## Substitution energy, distance to the site's neighbours and change in volume per atom in silicon-doped crystals that contain germanium

The values in the following table are the substitution energy, distance to the site's neighbours and change in volume per atom of 8 silicon-doped crystals that contain germanium. I obtained them from r2SCAN calculations carried out in VASP 6.6.1.

```
crystal     crystal structure                      defect  substitution energy (eV)  mean distance to neighbours (Å)  change in volume (%)
ZrGeO4                 I4_1/a  Si-doped, cell of 24 atoms                      -3.2                           1.6646                 -1.46
GeC7                    P-43m  Si-doped, cell of 64 atoms                      -2.3                           1.7565                 -0.52
Cr3Ge2                  P-6m2  Si-doped, cell of 30 atoms                      -0.4                           2.2931                 -0.48
CuIrGeS4                 Imma  Si-doped, cell of 28 atoms                      -0.8                           2.3376                 -1.11
SrPd2Ge2               I4/mmm  Si-doped, cell of 25 atoms                      -0.1                           2.4631                 -0.72
YAl2Ge2                 P-3m1  Si-doped, cell of 30 atoms                       0.2                           2.4955                 -0.21
ZnCu2GeTe4              I-42m  Si-doped, cell of 32 atoms                       0.0                           2.5678                 -0.58
Ge                      Pm-3m  Si-doped, cell of 32 atoms                       0.5                           2.5920                 -0.49
```

- No crystal here exceeds the substitution energy of Si-doped Ge, which is 0.5 eV, and none falls below that of Si-doped ZrGeO4, which is -3.2 eV.
- Where one crystal has a larger distance to the site's neighbours than another, its substitution energy is usually higher too.
- The tendency does not hold for Si-doped CuIrGeS4 and Si-doped Cr3Ge2: with 2.3376 Å the distance to the site's neighbours of Si-doped CuIrGeS4 is larger than the 2.2931 Å of Si-doped Cr3Ge2, while the substitution energy of Si-doped CuIrGeS4, -0.8 eV, is lower than that of Si-doped Cr3Ge2, -0.4 eV.

All defects here are neutral. Their energies refer to atoms exchanged with the pure elements.